We calculated the electron affinity, minimum direct gap and ionisation energy of 8 films that contain boron. The method was WC. The program was GPAW 26.7.0. The results are collected in the table below. All structures had been relaxed in advance. That relaxation used PBEsol, a different method.

| crystal | crystal structure | film | electron affinity (eV) | minimum direct gap (eV) | ionisation energy (eV) |
|---|---|---|---|---|---|
| AlBN2(11-20) | P3m1 | 8.6 Å | 2.4 | 2.76 | 5.17 |
| AlBPN(11-20) | R3m | 6.3 Å | 3.9 | 1.63 | 5.27 |
| BN(110) | zinc blende | 7.6 Å | 4.1 | 2.99 | 6.48 |
| B2CS(11-20) | R3m | 8.7 Å | 4.2 | 0.95 | 4.75 |
| GaBSb2(11-20) | R3m | 8.0 Å | 4.2 | 0.73 | 4.58 |
| B3P2N(110) | – | 10 Å, N at the surface | 4.2 | 0.66 | 4.91 |
| B3AsP2(110) | – | 10 Å, As at the surface | 4.8 | 1.58 | 5.21 |
| BP(110) | zinc blende | 14.4 Å | 5.0 | 1.32 | 5.33 |

The minimum direct gap and the ionisation energy tend to move together. Where the minimum direct gap is larger, the ionisation energy is usually higher too. A few crystals may not follow this. Here is one exception. The minimum direct gap of AlBN2(11-20) is 2.76 eV, and that of BP(110) is 1.32 eV. So AlBN2(11-20) has the larger minimum direct gap. But the ionisation energy of AlBN2(11-20) is lower: 5.17 eV, compared with 5.33 eV for BP(110). Now split the table into two groups. 4 crystals contain nitrogen. Their mean ionisation energy is 5.46 eV. The remaining crystals have a mean ionisation energy of 4.97 eV. Which crystal has the highest ionisation energy? The answer is BN(110), with 6.48 eV. The lowest ionisation energy is found for GaBSb2(11-20), with 4.58 eV.